### Point defects in crystals that contain nickel compared by defect formation energy, density of states near the Fermi level, maximum shift of a host atom and outward shift of the neighbours

For 14 point defects in crystals that contain nickel, the defect formation energy, density of states near the Fermi level, maximum shift of a host atom and outward shift of the neighbours were calculated with LDA, using VASP. The results are collected in the table that follows.

| crystal | crystal structure | defect | defect formation energy (eV) | DOS within 0.4 eV of the Fermi level (states/eV per atom) | max. shift of a host atom (Å) | mean outward shift of neighbours (Å) |
|---|---|---|---|---|---|---|
| TiCoNi2Si2 | Pmc2_1 | Si vacancy (next to 1 Co, 4 Ni and 4 Ti), cell of 23 atoms | 2.68 | 0.809 | 0.46 | -0.13 |
| Li6FeNiN4 | I222 | Li vacancy (next to 4 N), cell of 23 atoms | 1.20 | 0.301 | 0.35 | 0.08 |
| Al6NiRu | P-6m2 | Ni-on-Al antisite (next to 7 Al, 1 Ni and 3 Ru), cell of 32 atoms | -1.04 | 0.252 | 0.29 | -0.10 |
| Co3NiSi8 | Pm-3m | Si-on-Co antisite, cell of 24 atoms | 3.37 | 0.250 | 0.13 | 0.13 |
| Zr2Ni | I4/mcm | Zr-on-Ni antisite, cell of 24 atoms | 2.83 | 1.084 | 0.12 | 0.12 |
| Co2NiSi6 | P-3m1 | Ni vacancy, cell of 35 atoms | 2.65 | 0.254 | 0.09 | -0.07 |
| CoNiSi4 | R-3m | Ni-on-Si antisite (4-fold site), cell of 24 atoms | 0.96 | 0.365 | 0.08 | 0.06 |
| NiPtSi2 | P4mm | Ni-on-Pt antisite, cell of 32 atoms | 0.21 | 0.263 | 0.07 | -0.07 |
| NiRu | R-3m | Ru vacancy, cell of 31 atoms | 1.67 | 1.412 | 0.07 | -0.04 |
| CoNi3Si8 | Pmmm | Si vacancy (next to 1 Co and 3 Ni), cell of 23 atoms | 1.73 | 0.256 | 0.06 | 0.03 |
| CoNiCu | P3m1 | Co-on-Cu antisite, cell of 27 atoms | 0.18 | 1.142 | 0.03 | -0.02 |
| Ni | fcc | Ni vacancy, cell of 26 atoms | 1.77 | 1.585 | 0.03 | -0.03 |
| Fe3Co2Ni | P4/mmm | Co-on-Ni antisite, cell of 24 atoms | -0.17 | 1.166 | 0.02 | 0.00 |
| TiNi5 | F-43m | Ni-on-Ti antisite, cell of 24 atoms | 1.58 | 1.267 | 0.01 | -0.01 |

Among these crystals, the Si-on-Co antisite in Co3NiSi8 has the largest outward shift of the neighbours, at 0.13 Å, and the Si vacancy in TiCoNi2Si2 the smallest, at -0.13 Å. No consistent connection between defect formation energy and outward shift of the neighbours can be read from these values. The defects considered here are neutral, and their energies refer to atoms exchanged with the pure elements.